# Comparing formation energy, maximum zone-centre phonon frequency without LO shift and volume per atom across crystals of three elements

Below are 12 crystals of three elements. Their formation energy, maximum zone-centre phonon frequency without LO shift and volume per atom come from calculations with PET-OMat-S, run in UPET.

| crystal | structure | formation energy (eV/atom) | max. phonon at Γ, no LO shift (cm⁻¹) | volume per atom (Å³) |
|---|---|---|---|---|
| CoAgAu2 | C2/m | 0.2072 | 194.1 | 16.4 |
| Ge2SnPb | P-4m2 | 0.1504 | 202.6 | 31.8 |
| CuAuI2 | P3m1 | −0.1331 | 142.5 | 31.2 |
| InNi2Sb | Pmn2_1 | −0.1412 | 221.9 | 17.0 |
| CaZrAl8 | C2/m | −0.1489 | 335.0 | 19.3 |
| CrSnS4 | Cmmm | −0.2840 | 345.6 | 20.8 |
| Ga3Co2Ir | P4/mmm | −0.3039 | 257.0 | 12.8 |
| Ta4WC5 | Immm | −0.4522 | 638.2 | 11.1 |
| Pb5Se4S | R-3m | −0.5622 | 196.0 | 29.4 |
| Al3Ni2Rh | P4/mmm | −0.7829 | 359.1 | 12.6 |
| KAgCl2 | P-3m1 | −1.2908 | 168.4 | 26.6 |
| Hf2CrN3 | I4/mmm | −1.3680 | 669.9 | 11.0 |

Most crystals with a larger volume per atom have a lower maximum zone-centre phonon frequency without LO shift. This is a tendency, not a strict rule. The tendency does not hold everywhere. Take Ge2SnPb and KAgCl2. The volume per atom of Ge2SnPb is 31.8 Å³ and that of KAgCl2 is 26.6 Å³, so Ge2SnPb has the larger volume per atom. Even so, the maximum zone-centre phonon frequency without LO shift of Ge2SnPb is higher than that of KAgCl2, 202.6 cm⁻¹ compared with 168.4 cm⁻¹. Another exception is CrSnS4 compared with CoAgAu2. CrSnS4 has the larger volume per atom, 20.8 Å³ against 16.4 Å³. Yet its maximum zone-centre phonon frequency without LO shift is higher, 345.6 cm⁻¹ compared with 194.1 cm⁻¹.